Outward shift of the neighbours, maximum shift of a host atom and defect formation energy in point defects in crystals that contain sulfur

The following table gives outward shift of the neighbours, maximum shift of a host atom and defect formation energy for 6 point defects in crystals that contain sulfur. Each value is a calculated one. The method is SevenNet-l3i5, and the program is SevenNet.

| crystal | crystal structure | defect | mean outward shift of neighbours (Å) | max. shift of a host atom (Å) | defect formation energy (eV) |
|---|---|---|---|---|---|
| CaSO4 | F-43m | O vacancy, cell of 23 atoms | −0.36 | 0.4 | 2.997 |
| K2ZrSb2S6 | P-3 | S-on-Sb antisite, cell of 33 atoms | −0.19 | 0.3 | 1.429 |
| Ge2TeS | Cm | Te vacancy, cell of 35 atoms | −0.32 | 0.8 | 1.665 |
| GaS | – | S vacancy, sheet, cell of 35 atoms | 0.28 | 0.3 | 0.803 |
| CdS | zinc blende | S vacancy, cell of 31 atoms | −0.54 | 0.5 | 2.931 |
| ZrTaS4 | – | S-on-Ta antisite, sheet, cell of 36 atoms | 0.12 | 0.2 | 4.384 |

Crystals with a larger outward shift of the neighbours mostly have a smaller maximum shift of a host atom. The Te vacancy in Ge2TeS and the O vacancy in CaSO4 go against this trend. The Te vacancy in Ge2TeS has the larger outward shift of the neighbours of the two, −0.32 Å against −0.36 Å. Yet its maximum shift of a host atom is larger: 0.8 Å against 0.4 Å. In this table, the maximum shift of a host atom of the Te vacancy in Ge2TeS is the largest, at 0.8 Å. That of the S-on-Ta antisite in ZrTaS4 is the smallest, at 0.2 Å.

The defects are neutral. Their energies are for atoms exchanged with the pure elements.